## Density of states near the Fermi level and Fermi velocity of crystals of space group I4/mmm

The table holds calculated density of states near the Fermi level and Fermi velocity. It covers 15 crystals of space group I4/mmm. The calculations used PBEsol in CP2K. The atomic positions and cells were relaxed with r2SCAN before this step. The mean atomic mass is taken directly from the formula.

```
crystal	DOS within 0.2 eV of the Fermi level (states/eV per atom)	mean Fermi velocity (×10⁵ m/s)	mean atomic mass (u)
Cr2Al	0.9	2.687	43.66
LiCu3	0.3	8.755	49.39
MgCu2	0.3	9.850	50.47
ScCu2	0.4	5.056	57.35
ZnCu2	0.3	10.920	64.16
Cu3Pd	0.3	7.621	74.26
Nb2V	1.6	3.914	78.92
VMo2	0.5	6.901	80.95
LiAg3	0.3	10.816	82.64
Ag3Pd	0.3	9.590	107.51
Cu2Pb	0.4	9.733	111.43
Cd	0.3	14.431	112.41
VW2	0.5	6.918	139.54
PdPt3	1.8	3.258	172.91
Au3Pd	0.3	8.846	174.33
```

The Fermi velocity is highest for Cd, 14.431 ×10⁵ m/s, and lowest for Cr2Al, 2.687 ×10⁵ m/s. The Fermi velocity and the density of states near the Fermi level tend to move in opposite directions. A higher Fermi velocity usually comes with a lower density of states near the Fermi level. Compare Cu2Pb and Cu3Pd. The Fermi velocity of Cu2Pb is higher: 9.733 ×10⁵ m/s against 7.621 ×10⁵ m/s. But its density of states near the Fermi level is higher: 0.4 states/eV per atom against 0.3 states/eV per atom. Series: Cu3Pd 7.621 ×10⁵ m/s, Ag3Pd 9.590 ×10⁵ m/s, Au3Pd 8.846 ×10⁵ m/s. One element is replaced by the next one down its group. The Fermi velocity shows no steady trend.